**Elastic constant C33, volume per atom, elastic constant C11 and elastic constant C12 across crystals of space group P-3m1 that contain iodine**

Here we report the elastic constant C33, volume per atom, elastic constant C11 and elastic constant C12 for 12 crystals of space group P-3m1 that contain iodine, all calculated with MACE-MPA-0 using MACE.

| crystal | C33 (GPa) | volume per atom (Å³) | C11 (GPa) | C12 (GPa) |
|---|---|---|---|---|
| Y3C2I | 120.66 | 21.5 | 172.27 | 61.22 |
| Ag3IBr2 | 48.45 | 26.4 | 50.78 | 33.24 |
| Ag3I2Br | 47.23 | 27.8 | 48.35 | 30.66 |
| Li6I3N | 59.52 | 20.4 | 46.83 | 20.36 |
| Na2AgI3 | 28.03 | 32.8 | 29.75 | 16.63 |
| K3I2Cl | 19.09 | 41.1 | 21.41 | 8.28 |
| CsLiI2 | 32.34 | 41.5 | 19.88 | 8.42 |
| K3IBr2 | 18.92 | 40.6 | 19.75 | 7.15 |
| CsNaI2 | 24.72 | 46.2 | 16.88 | 7.38 |
| Rb3I2Br | 15.26 | 48.5 | 16.45 | 6.38 |
| CsKI2 | 21.50 | 53.0 | 14.25 | 6.03 |
| Rb2AgI3 | 26.93 | 42.4 | 13.02 | 21.18 |

The elastic constant C11 and the volume per atom tend to move in opposite directions: a higher elastic constant C11 usually comes with a smaller volume per atom. Ag3IBr2 and Li6I3N run against this tendency: Ag3IBr2 has the higher elastic constant C11 (50.78 GPa against 46.83 GPa), yet its volume per atom is larger (26.4 Å³ against 20.4 Å³). The elastic constant C11 of Rb3I2Br (16.45 GPa) is higher than that of Rb2AgI3 (13.02 GPa), and still the volume per atom of Rb3I2Br, 48.5 Å³, is larger than the 42.4 Å³ of Rb2AgI3. This pair also runs against the tendency. At 53.0 Å³, the volume per atom of CsKI2 is the largest in the table. Li6I3N sits at the other end with 20.4 Å³. For the 3 crystals that contain caesium, the volume per atom averages 46.9 Å³, compared with 33.5 Å³ for the rest. The series CsLiI2 41.5 Å³, CsNaI2 46.2 Å³, CsKI2 53.0 Å³ replaces one element by the next one down its group, and the volume per atom grows at every step.